Computed data for crystals that contain oxygen: band gaps

For 12 crystals that contain oxygen, the table gives the band gaps as calculated with PBE+D3 in Quantum ESPRESSO 7.5. All crystal structures were relaxed beforehand with PBE+D3(BJ). Mean atomic masses are taken from the formulas, not from the calculations.

| crystal | band gap (eV) | mean atomic mass (u) |
|---|---|---|
| Pb2CO2 (I-4m2) | 0.0 | 92 |
| TeO2 (Pmc2_1) | 3.1 | 53 |
| CdCu2SnO4 (P-3m1) | 0.0 | 53 |
| Sb2CO5 (Imm2) | 1.1 | 42 |
| SeO2 (Pmc2_1) | 3.5 | 37 |
| Sr2CaCu2Bi2O8 (I4/mmm) | 0.0 | 59 |
| Sn2CO2 (I-4m2) | 0.2 | 56 |
| BiIO (P4/nmm) | 1.6 | 117 |
| LaIO (P4/nmm) | 3.3 | 94 |
| AgIO4 (I-42m) | 0.0 | 50 |
| Sr2MgCu2Bi2O8 (I4/mmm) | 0.0 | 58 |
| Bi2TeSeO (R3m) | 0.7 | 128 |

The 3 crystals that contain copper have a mean band gap of 0.0 eV, the others one of 1.5 eV. The data show no clear connection between the mean atomic mass and the band gap.